# Films with (11-20) faces and their electron affinity, mean nearest-neighbour distance and minimum direct gap

The table lists the electron affinity, mean nearest-neighbour distance and minimum direct gap of 18 films with (11-20) faces. All values were calculated with PBEsol in VASP 6.6.1.

```
crystal	crystal structure	film	electron affinity (eV)	mean nearest-neighbour distance (Å)	minimum direct gap (eV)
NaInSe2(11-20)	R-3m	4.0 Å	3.4	2.67	2.25
TaNbAg2O6(11-20)	R-3	5.5 Å	3.4	1.93	2.45
NaSbTeSe(11-20)	R3m	6.3 Å	4.0	2.77	0.64
LaYS3(11-20)	P3m1	6.7 Å	2.4	2.65	2.18
CdO(11-20)	wurtzite	9.1 Å	5.4	2.15	0.59
CdSnP2(11-20)	R3m	4.2 Å	4.2	2.45	1.44
AlGaBSb3(11-20)	P3m1	8.3 Å	4.3	2.45	0.66
LiBiO3(11-20)	R-3c	8.1 Å	6.9	1.97	0.27
BaCaF4(11-20)	R-3m	8.3 Å	0.8	2.35	5.64
Mg3P2(11-20)	P-3m1	8.3 Å	3.5	2.54	0.90
Al2GaInSb4(11-20)	R3m	8.8 Å	4.1	2.68	0.98
ZrZnO3(11-20)	R3c	10.6 Å	3.7	1.97	3.08
InAs(11-20)	wurtzite	10.7 Å	4.2	2.62	0.83
YAlO3(11-20)	R-3c	7.9 Å	2.5	1.93	3.99
Al4InAs3P2(11-20)	R3m	8.0 Å	4.3	2.41	1.38
MgZn3CdSe5(11-20)	R3m	4.1 Å	3.5	2.40	2.47
MgZn3O4(11-20)	P3m1	4.9 Å	4.0	1.90	1.88
AlB3N4(11-20)	P3m1	4.0 Å	3.6	1.52	1.79
```

The electron affinity and the minimum direct gap tend to move in opposite directions. A larger electron affinity mostly goes with a smaller minimum direct gap. The tendency does not hold for Al4InAs3P2(11-20) and NaSbTeSe(11-20). The electron affinity of Al4InAs3P2(11-20) is larger (4.3 eV, against 4.0 eV for NaSbTeSe(11-20)). Its minimum direct gap is larger (1.38 eV, against 0.64 eV).